For 6 point defects in crystals that contain chlorine, we calculated the change in volume per atom and maximum gap near the Fermi level. The calculations used r2SCAN and were carried out in GPAW 26.7.0.

```
crystal	crystal structure	defect	change in volume (%)	max. gap near the Fermi level (eV)
Cs2SnCl6	Fm-3m	25% Ba	-3.93	2.38
CsCl	rock salt	Ba-doped, cell of 32 atoms	-1.62	5.30
SrCl2	fluorite	6.25% Se	1.40	4.66
TlCl	Cmcm	Te-doped, cell of 24 atoms	1.93	1.86
CaCl2	Pnnm	25% Sb	3.59	1.95
CaH2CClO3	C2/m	Te-doped, cell of 32 atoms	4.06	1.92
```

As a rule, the maximum gap near the Fermi level is smaller where the change in volume per atom is larger. The tendency does not hold for Ba-doped CsCl and Cs2SnCl6 with 25% Ba. Of the two, Ba-doped CsCl has the larger change in volume per atom, at -1.62 % compared with -3.93 %. But its maximum gap near the Fermi level of 5.30 eV is larger than the 2.38 eV of Cs2SnCl6 with 25% Ba. Ba-doped CsCl has the largest maximum gap near the Fermi level in the table. The smallest belongs to Te-doped TlCl.